**Comparing minimum optical phonon frequency and volume per atom across crystals of two elements**

The table below lists the minimum optical phonon frequency and volume per atom of 10 crystals of two elements, all calculated with optB88-vdW in VASP 6.6.1.

| crystal | min. optical phonon at Γ (cm⁻¹) | volume per atom (Å³) |
|---|---|---|
| Bi2Se3 (R-3m) | 40.6 | 29.5 |
| RuTe2 (Pa-3) | 97.9 | 22.8 |
| PbO (P4/nmm) | 81.8 | 20.7 |
| HfIr2 (cubic Laves) | -94.5 | 16.9 |
| NbP (I4_1md) | 175.2 | 16.3 |
| Ag2O (antifluorite) | -136.7 | 15.8 |
| TiIr3 (Cu3Au type) | 122.2 | 14.6 |
| NiSi2 (fluorite) | 284.2 | 13.6 |
| WO2 (R3m) | 485.1 | 11.6 |
| MoO2 (R3m) | 461.7 | 11.4 |

The largest volume per atom we found belongs to Bi2Se3, at 29.5 Å³. The smallest belongs to MoO2, at 11.4 Å³. In general, the volume per atom goes down as the minimum optical phonon frequency goes up, although not in every case. One case that goes against this is RuTe2 compared with Ag2O. With a minimum optical phonon frequency of 97.9 cm⁻¹ against -136.7 cm⁻¹, RuTe2 has the higher minimum optical phonon frequency, but its volume per atom of 22.8 Å³ is larger than the 15.8 Å³ of Ag2O.

Negative entries in this phonon table are imaginary frequencies written with a minus sign. They show that the structure isn't stable as it is.